This table gives volume per atom and density for 12 crystals that contain nickel. They were computed in VASP at the PBEsol level. The column of mean atomic mass is derived from the formula alone and involves no calculation.

```
crystal	structure	mean atomic mass (u)	volume per atom (Å³)	density (g/cm³)
Fe2CoNi2Pt3	Pmm2	109.16	12.578	14.411
FeCo2Ni4Au	Pmm2	75.68	11.328	11.094
HfNiGe2	Pmn2_1	95.61	15.631	10.157
NiAg2Sn	Pmn2_1	98.29	16.114	10.128
InNi4Ag	P-6m2	76.24	13.038	9.711
Ni6PtIrSi8	Pm	60.26	12.557	7.968
V2NiIrSi2	R3m	68.16	14.372	7.875
YVNi2Sn2	R3m	82.44	18.422	7.431
Al2NiRu	P2_1	53.43	12.969	6.841
Al5CoNi3Cu	P4mm	43.35	11.867	6.065
BaNiS2	P4/nmm	65.04	20.618	5.238
Al6Co2Ni	P-31m	37.61	13.387	4.665
```

A higher density is, as a rule, accompanied by a higher mean atomic mass. The tendency does not hold for FeCo2Ni4Au and NiAg2Sn. Although the density of FeCo2Ni4Au, 11.094 g/cm³, is higher than that of NiAg2Sn, 10.128 g/cm³, its mean atomic mass of 75.68 u is lower than the 98.29 u of NiAg2Sn. Density is mean atomic mass divided by volume per atom. The atoms of NiAg2Sn are heavier on average than those of FeCo2Ni4Au, but their volume per atom is larger, 16.114 Å³ against 11.328 Å³. This makes NiAg2Sn the less dense of the two. Of all entries, Fe2CoNi2Pt3 has the highest density (14.411 g/cm³) and Al6Co2Ni the lowest (4.665 g/cm³). Of the crystals, 3 contain aluminium. Their mean density is 5.857 g/cm³, compared with 9.335 g/cm³ for the remainder.